### Computed band gap, effective hole mass and volume per atom for crystals that contain aluminium

For 11 crystals that contain aluminium, the band gap, effective hole mass and volume per atom were calculated with PBE in GPAW and are given below.

```
crystal	structure	band gap (eV)	hole mass (mₑ)	volume per atom (Å³)
LaLuAl2O6	P-3m1	3.20	1.91	12.7
Al6AsP5	P3m1	1.63	0.39	21.4
YAl3P4	Cm	1.59	1.09	23.3
Al2InAsP2	I-4m2	1.58	0.24	23.5
Al4As3P	Pc	1.46	0.25	22.9
Al5AgS8	F-43m	1.26	1.06	18.9
Al8AsP7	R3	0.90	0.29	19.4
InAlN2	R3m	0.77	0.32	13.2
Al2GaSb3	I-4m2	0.62	0.11	30.1
Al3GaSbAs3	R3m	0.59	0.15	25.2
VAlCd4O8	P2/m	0.43	0.72	12.0
```

Of all entries, the effective hole mass is largest for LaLuAl2O6, at 1.91 mₑ, and smallest for Al2GaSb3, at 0.11 mₑ. A larger volume per atom mostly goes with a smaller effective hole mass. Compare YAl3P4 and InAlN2: volume per atom 23.3 Å³ and 13.2 Å³, effective hole mass 1.09 mₑ and 0.32 mₑ. Despite the larger volume per atom, YAl3P4 has the larger effective hole mass. For YAl3P4 and Al2InAsP2 the volume per atom nearly matches (23.3 Å³, 23.5 Å³), while the effective hole mass clearly does not (1.09 mₑ, 0.24 mₑ).